For 15 point defects in crystals that contain gallium we calculated the substitution energy and distance to the site's neighbours with SevenNet-0, using SevenNet, and the results are collected in the table below.

| crystal | crystal structure | defect | substitution energy (eV) | mean distance to neighbours (Å) |
|---|---|---|---|---|
| Al5GaAs3P3 | Cm | Se-doped, cell of 24 atoms | -0.4 | 2.53 |
| Zn2Al3GaO8 | R-3m | N-doped, cell of 28 atoms | 5.0 | 1.97 |
| ScAlGa2O6 | R3 | Ge-doped, cell of 40 atoms | 4.2 | 1.94 |
| Ga3Pt2 | P-3m1 | Au-doped, cell of 30 atoms | 1.0 | 2.89 |
| GaAlAs2 | Cm | Hg-doped, cell of 36 atoms | 1.0 | 2.63 |
| GaCo | CsCl type | Ru-doped, cell of 32 atoms | 1.0 | 2.54 |
| Al4GaInAs6 | C222 | Sn-doped, cell of 24 atoms | 1.4 | 2.63 |
| GaAs | wurtzite | In-doped, cell of 36 atoms | 0.3 | 2.62 |
| Al2Ga3N5 | I-4m2 | Si-doped, cell of 50 atoms | -1.5 | 1.79 |
| ScGaInN3 | P3m1 | Ge-doped, cell of 24 atoms | 0.4 | 1.96 |
| TiGaCu6 | P4/mmm | Hg-doped, cell of 32 atoms | 1.1 | 2.70 |
| AlGa2P3 | P3m1 | Si-doped, cell of 24 atoms | 0.6 | 2.32 |
| GaAl3As4 | P-3m1 | Cd-doped, cell of 32 atoms | 0.6 | 2.82 |
| AlGaCu2O4 | P-3m1 | Na-doped, cell of 32 atoms | -0.9 | 2.08 |
| Ga3AlN4 | P3m1 | C-doped, cell of 32 atoms | 2.9 | 1.96 |

Au-doped Ga3Pt2 stands out with the largest distance to the site's neighbours, 2.89 Å, whereas the smallest value, 1.79 Å, is found for Si-doped Al2Ga3N5. Sorting the crystals by distance to the site's neighbours gives no clear ordering of the substitution energy. For the 3 crystals that contain nitrogen, the mean distance to the site's neighbours comes to 1.90 Å, and for the rest it comes to 2.47 Å. The defect energies refer to neutral defects, with atoms exchanged with the pure elements.